Maximum gap near the Fermi level and maximum shift of a host atom of point defects in crystals that contain tungsten

The table below lists the maximum gap near the Fermi level and maximum shift of a host atom of 14 point defects in crystals that contain tungsten, all calculated with PBEsol in the unnamed plane-wave code.

```
crystal     crystal structure                                                            defect  max. gap near the Fermi level (eV)  max. shift of a host atom (Å)
ZnWO4                    P2/c                                  W interstitial, cell of 25 atoms                                 1.1                          2.514
WMoO6                    P4cc                                      Mo vacancy, cell of 31 atoms                                 0.2                          1.772
Ba2CaWO6                 I4/m                                  F interstitial, cell of 31 atoms                                 1.4                          1.186
WTe2                        –                         Te-on-W antisite, sheet, cell of 36 atoms                                 0.2                          0.549
Na2WO4                 spinel                                       W vacancy, cell of 55 atoms                                 2.2                          0.501
WO3                    P4/ncc                                  H interstitial, cell of 33 atoms                                 1.1                          0.364
GaCuW2O8                   P2                         W vacancy (6-fold site), cell of 23 atoms                                 1.8                          0.361
Na6WSnO8                   P2                 Sn-on-Na antisite (site 1 of 6), cell of 32 atoms                                 0.8                          0.184
TaNbWSe4S2                  –         S vacancy (next to 2 Ta and 1 W), sheet, cell of 26 atoms                                 1.0                          0.123
W2MoS6                      –  Mo-on-S antisite (next to 2 Mo and 1 W), sheet, cell of 27 atoms                                 0.5                          0.116
W4SeS7                      –                  S vacancy (site 3 of 3), sheet, cell of 35 atoms                                 1.4                          0.097
WMoS4                       –         S vacancy (next to 1 Mo and 2 W), sheet, cell of 35 atoms                                 1.2                          0.084
WTeSe                       –                        Se-on-Te antisite, sheet, cell of 36 atoms                                 1.4                          0.067
W4S3O5                      –                  O vacancy (site 3 of 4), sheet, cell of 35 atoms                                 0.9                          0.058
```

The maximum gaps near the Fermi level and maximum shifts of a host atom listed here do not follow each other in any evident way. The 3 crystals that contain molybdenum have a mean maximum gap near the Fermi level of 0.6 eV, compared with 1.2 eV for the others.